# Computed band gap and effective electron mass of selected sheets that contain selenium

Listed below are the calculated band gap and effective electron mass of 12 sheets that contain selenium. The calculations were done with rVV10 in the unnamed plane-wave code.

| crystal | form | band gap (eV) | electron mass (mₑ) |
|---|---|---|---|
| ScSiSe3 | 2 layers | 1.23 | 0.646 |
| Ag2WSe4 | 2 layers | 1.01 | 0.625 |
| MoSe2 | single layer | 1.40 | 0.563 |
| AsSe2 | single layer | 1.44 | 0.547 |
| Mo2SeS3 | 2 layers | 0.85 | 0.526 |
| PbSeO3 | 3 layers | 2.82 | 0.464 |
| Al2Se5 | 4 layers | 1.18 | 0.235 |
| GeSe | 4 layers | 0.96 | 0.171 |
| In2SeS | 3 layers | 0.60 | 0.160 |
| Ga4Se3S | 4 layers | 0.77 | 0.135 |
| Sb6Te4Se4S | 2 layers | 0.36 | 0.099 |
| BiSbTeSe2 | 2 layers | 0.48 | 0.085 |

In most cases, a larger effective electron mass goes together with a larger band gap. A comparison of Ag2WSe4 with PbSeO3 runs against this tendency: Ag2WSe4 has a larger effective electron mass (0.625 mₑ against 0.464 mₑ), and yet its band gap, 1.01 eV, is smaller than the 2.82 eV of PbSeO3. Here, too, the tendency does not hold for ScSiSe3 compared with AsSe2. With 0.646 mₑ, ScSiSe3 has the larger effective electron mass of the two (against 0.547 mₑ for AsSe2), but its band gap, 1.23 eV, is smaller than that of AsSe2, 1.44 eV. The effective electron mass ranges from 0.085 mₑ for BiSbTeSe2 to 0.646 mₑ for ScSiSe3.